### Crystals of space group P-62m that contain oxygen: band gaps

Listed below are 6 crystals of space group P-62m that contain oxygen. Their band gaps were calculated in GPAW with HSE06@PBE. Prior structure relaxation: PBEsol. The mean atomic mass is not calculated but taken from the formula.

```
crystal   band gap (eV)  mean atomic mass (u)
CsO                 3.6                 74.45
CaCd5O6             1.4                 58.18
RbO                 3.9                 50.73
Ba2H3NO6            4.5                 32.31
KO                  4.2                 27.55
NaO                 4.0                 19.49
```

The largest band gap belongs to Ba2H3NO6 at 4.5 eV, the smallest band gap to CaCd5O6 at 1.4 eV. Band gap tends to fall as mean atomic mass rises in this table. For Ba2H3NO6 the mean atomic mass is higher than for NaO (32.31 u, 19.49 u), but the band gap is larger (4.5 eV, 4.0 eV). With one element replaced down its group (NaO 4.0 eV, KO 4.2 eV, RbO 3.9 eV, CsO 3.6 eV), band gap does not change in one direction.